Crystals of space group Pm that contain arsenic: minimum direct gaps

The table below lists minimum direct gaps for 6 crystals of space group Pm that contain arsenic, calculated with PBEsol in GPAW. Structures were not relaxed at this level but taken from a PBE relaxation. The average atomic mass column is taken from the chemical formula, not computed.

| crystal | minimum direct gap (eV) | mean atomic mass (u) |
|---|---|---|
| B3As3N8 | 0.929 | 26.4 |
| CsLaAl2As2 | 0.373 | 79.3 |
| Sb2As2Te5Se | 0.366 | 111.0 |
| ScGa2BAs4 | 0.292 | 61.9 |
| RbLaAl2As2 | 0.249 | 71.4 |
| KLaAl2As2 | 0.230 | 63.6 |

Of all entries, B3As3N8 has the largest minimum direct gap, at 0.929 eV. KLaAl2As2 has the smallest, at 0.230 eV. I see no consistent connection between minimum direct gap and mean atomic mass in these data. Splitting the table, the 3 crystals that contain lanthanum average 0.284 eV in minimum direct gap, against 0.529 eV for all others. In the series KLaAl2As2 0.230 eV, RbLaAl2As2 0.249 eV, CsLaAl2As2 0.373 eV, only one element changes, down a group, and minimum direct gap increases each time.